# Calculated volume per atom, Debye temperature, elastic constant C12 and elastic constant C33 of crystals that contain cobalt

For 11 crystals that contain cobalt, the volume per atom, Debye temperature, elastic constant C12 and elastic constant C33 were calculated with EAM, using LAMMPS 22 Jul 2025. The results are given in the table below.

```
crystal            volume per atom (Å³)  elastic Debye temperature (K)  C12 (GPa)  C33 (GPa)
FeCo4Ni4 (I4/mmm)                11.075                            417      70.03      216.4
FeCo2Ni3 (P4mm)                  11.094                            415      66.87      203.6
Co3Ni4Cu (P3m1)                  11.143                            418     139.34      280.5
Fe2CoNi2 (R3m)                   11.197                            377     110.53      294.9
CoNiCu2 (I-4m2)                  11.376                            408     119.85      196.2
Co11Pd3 (P3m1)                   12.072                            358     158.03      290.5
Fe2CoPd (R3m)                    12.519                            331     114.39      257.1
FeCoPt2 (I-4m2)                  12.829                            271     210.67      247.3
Co2CuAg (P4mm)                   13.095                            313      76.35      166.6
Co3Pd3Pt2 (P4mm)                 13.337                            305     203.50      254.1
AlCoAg2 (R-3m)                   15.451                            315     105.45      212.3
```

The volume per atom broadly runs against the Debye temperature: where the Debye temperature is higher, the volume per atom is mostly smaller. The tendency does not hold for every pair. For AlCoAg2, the Debye temperature is higher than for FeCoPt2 (315 K and 271 K), but the volume per atom is larger (15.451 Å³ and 12.829 Å³).